Films with (110) faces: calculated mean nearest-neighbour distance and surface energy

This table collects the mean nearest-neighbour distance and surface energy of 12 films with (110) faces. Each value was calculated in MACE with MACE-MPA-0.

\begin{tabular}{lrrrr}
\hline
crystal & crystal structure & film & mean nearest-neighbour distance (Å) & surface energy (J/m²) \\
\hline
BC2N(110) & P222\_1 & 7.7 Å & 1.41 & 1.863 \\
BN(110) & zinc blende & 8.9 Å & 1.53 & 2.879 \\
NbO(110) & Pm-3m & 4.0 Å & 2.02 & 2.366 \\
CaO(110) & rock salt & 8.6 Å & 2.31 & 1.484 \\
Cr(110) & bcc & 8.0 Å & 2.42 & 3.071 \\
Ni3Pd(110) & Pmmm & 6.2 Å & 2.47 & 1.738 \\
VNiPt(110) & Pmmm & 8.5 Å & 2.54 & 1.940 \\
ZnFeNiSn(110) & P4mm & 8.6 Å & 2.55 & 0.527 \\
Ti2AlRu(110) & P4/mmm & 4.4 Å & 2.57 & 1.738 \\
Ni3Sn4(110) & C2/m & 11.4 Å & 2.59 & 1.002 \\
SnAs(110) & rock salt & 12.1 Å & 2.78 & 0.390 \\
Zr2Cu(110) & I4/mmm & 6.8 Å & 2.80 & 1.594 \\
\hline
\end{tabular}

For most pairs of crystals, the one with the larger mean nearest-neighbour distance has the lower surface energy. Cr(110) and BC2N(110) run against this tendency. Cr(110) has the larger mean nearest-neighbour distance of the two (2.42 Å and 1.41 Å), while its surface energy is higher (3.071 J/m² and 1.863 J/m²). With a mean nearest-neighbour distance of 2.78 Å for SnAs(110) and 2.80 Å for Zr2Cu(110), the two crystals are almost equal in this respect. Their surface energy, however, is 0.390 J/m² and 1.594 J/m².